Below, the table shows the density of states near the Fermi level, mean nearest-neighbour distance and density of 11 crystals of three elements, as we calculate them with r2SCAN+D3(BJ)-ATM+SOC in the unnamed code. The formula of each crystal fixes its mean atomic mass, so this column is not a result of the calculations.

<table>
<tr><th>crystal</th><th>DOS within 0.2 eV of the Fermi level (states/eV per atom)</th><th>mean nearest-neighbour distance (Å)</th><th>density (g/cm³)</th><th>mean atomic mass (u)</th></tr>
<tr><td>Ti4CN2 (I-4m2)</td><td>0.654</td><td>2.0684</td><td>5.033</td><td>33.07</td></tr>
<tr><td>V2GaC (P6_3/mmc)</td><td>0.559</td><td>2.1745</td><td>6.533</td><td>45.90</td></tr>
<tr><td>MoSO (P4/nmm)</td><td>0.520</td><td>2.2461</td><td>5.721</td><td>48.00</td></tr>
<tr><td>LiYGe (P6_3mc)</td><td>0.143</td><td>2.7012</td><td>4.723</td><td>56.16</td></tr>
<tr><td>Zr4CN2 (I-4m2)</td><td>0.599</td><td>2.2612</td><td>6.807</td><td>57.85</td></tr>
<tr><td>Nb4CN2 (I-4m2)</td><td>0.449</td><td>2.1682</td><td>8.103</td><td>58.81</td></tr>
<tr><td>YMgGe (P6_3/mmc)</td><td>0.454</td><td>2.8297</td><td>4.842</td><td>61.95</td></tr>
<tr><td>PtSO (P4/nmm)</td><td>0.457</td><td>2.2731</td><td>10.643</td><td>81.05</td></tr>
<tr><td>YCdGe (P6_3/mmc)</td><td>0.451</td><td>2.8142</td><td>6.940</td><td>91.32</td></tr>
<tr><td>ZrHfMo4 (F-43m)</td><td>0.503</td><td>2.8238</td><td>10.076</td><td>108.92</td></tr>
<tr><td>ReTeS (P6_3mc)</td><td>0.775</td><td>2.4943</td><td>9.134</td><td>115.29</td></tr>
</table>

Most crystals follow one pattern here: the larger the mean nearest-neighbour distance, the higher the mean atomic mass. YMgGe does not follow this trend. Its mean nearest-neighbour distance is larger than that of ReTeS (2.8297 Å against 2.4943 Å), but its mean atomic mass is lower (61.95 u against 115.29 u). The mean nearest-neighbour distance ranges from 2.0684 Å for Ti4CN2 up to 2.8297 Å for YMgGe. The mean nearest-neighbour distance is almost the same for YMgGe (2.8297 Å) and ZrHfMo4 (2.8238 Å). Their mean atomic masses, 61.95 u and 108.92 u, are clearly different.